# Table of mean nearest-neighbour distance, band gap and ionisation energy for films with (001) faces that contain oxygen

In the table, 7 films with (001) faces that contain oxygen are given with their mean nearest-neighbour distance, band gap and ionisation energy, which were obtained from PW91 calculations in SIESTA.

```
crystal	crystal structure	film	mean nearest-neighbour distance (Å)	band gap (eV)	ionisation energy (eV)
LuScO3(001)	–	12 Å, O at the surface	2.114	3.87	5.95
MgO(001)	rock salt	10.5 Å	2.127	3.80	5.11
TiO2(001)	P4_2/mnm	5.9 Å	1.802	2.66	6.76
BaO2(001)	I4/mmm	10.4 Å	1.913	2.53	4.19
Lu2Sc2SO5(001)	–	12 Å, S at the surface	2.175	1.59	5.65
Lu2Sc2SeO5(001)	–	12 Å, Se at the surface	2.191	0.44	4.80
Mg2ZnO3(001)	Immm	4.5 Å	2.103	0.37	3.57
```

When the band gap and the mean nearest-neighbour distance are compared across the table, no consistent relation is found.